Point defects in crystals that contain copper: distance to the site's neighbours, density of states near the Fermi level and change in volume per atom

I calculated the distance to the site's neighbours, density of states near the Fermi level and change in volume per atom of 7 point defects in crystals that contain copper with r2SCAN, using the unnamed plane-wave code, and collected the results in the table below.

```
crystal,crystal structure,defect,mean distance to neighbours (Å),DOS within 0.4 eV of the Fermi level (states/eV per atom),change in volume (%)
MgCu2O3,Pmmn,8.33% C,2.0275,0.29,1.34
CaCu2O3,Pmmn,"Sc-doped, cell of 48 atoms",2.1474,0.29,-1.53
Cu3SbSe4,I-42m,"P-doped, cell of 32 atoms",2.3286,0.29,-2.44
Cu,fcc,6.25% V,2.5685,0.38,2.34
CuPd,CsCl type,12.5% Pt,2.6486,0.75,2.24
Cu3Pd,Cu3Au type,8.33% Au,2.6723,0.33,3.27
Al2CuAg,P-6m2,25% In,2.9107,0.34,4.34
```

- On the whole, a larger change in volume per atom goes with a larger distance to the site's neighbours in this table.
- MgCu2O3 with 8.33% C has a larger change in volume per atom than P-doped Cu3SbSe4 (1.34 % against −2.44 %), yet its distance to the site's neighbours is smaller (2.0275 Å against 2.3286 Å).
- Of all the crystals here, Al2CuAg with 25% In has the largest change in volume per atom (4.34 %) and P-doped Cu3SbSe4 the smallest change in volume per atom (−2.44 %).